# Worked example: density and mean nearest-neighbour distance of crystals of space group I-4m2

Below you will find 18 crystals of space group I-4m2, together with their density and mean nearest-neighbour distance. These numbers were calculated using VASP and LAK. The mean atomic mass is included for comparison. It follows from the formula rather than from the calculations.

```
crystal,density (g/cm³),mean atomic mass (u),mean nearest-neighbour distance (Å)
MnPdSb,7.35,94.37,2.749
CdHg4Te5,6.80,155.28,2.907
Hf2TiSiO8,6.71,46.74,1.787
In5Sb3N2,5.83,96.74,2.536
YAgSO,5.35,61.21,2.512
In5Sb3As2,5.25,108.92,2.794
Ga2In3As5,5.18,85.85,2.602
In5Sb3P2,5.05,100.13,2.744
In2BP3,4.37,55.56,2.344
Mg2ZnTe3,4.15,82.80,2.768
Al2GaAs3,4.07,58.08,2.484
Al5Sb3As2,3.89,65.00,2.597
Al2In3P5,3.80,55.33,2.487
Ga2BP3,3.80,40.53,2.223
Al5As2N3,3.70,32.68,2.058
Mg5Te3Se2,3.52,66.23,2.696
Al5As2P3,2.87,37.77,2.408
Al2BP3,2.47,26.28,2.221
```

The density ranges from 2.47 g/cm³ for Al2BP3 up to 7.35 g/cm³ for MnPdSb. The density and the mean atomic mass tend to rise together in this table, although not without exception. Compared with Mg2ZnTe3, Hf2TiSiO8 has the higher density (6.71 g/cm³ against 4.15 g/cm³), yet its mean atomic mass of 46.74 u is lower than the 82.80 u of Mg2ZnTe3. Mg2ZnTe3 is the less dense of the two even though its atoms are heavier. The reason is that they take up more room: a volume per atom of 33.15 Å³ against 11.57 Å³ for Hf2TiSiO8. Since density is mean atomic mass over volume per atom, the extra room outweighs the extra mass. Look at Al2BP3 2.47 g/cm³, Ga2BP3 3.80 g/cm³, In2BP3 4.37 g/cm³. Here one element is replaced by the next one down its group each time, and the density goes up with every step. The mean density is 3.47 g/cm³ for the 6 crystals that contain aluminium, and 5.28 g/cm³ for those that do not. Two crystals can share nearly the same density and still differ in mean atomic mass: CdHg4Te5 has 6.80 g/cm³ and 155.28 u, while Hf2TiSiO8 has 6.71 g/cm³ and 46.74 u.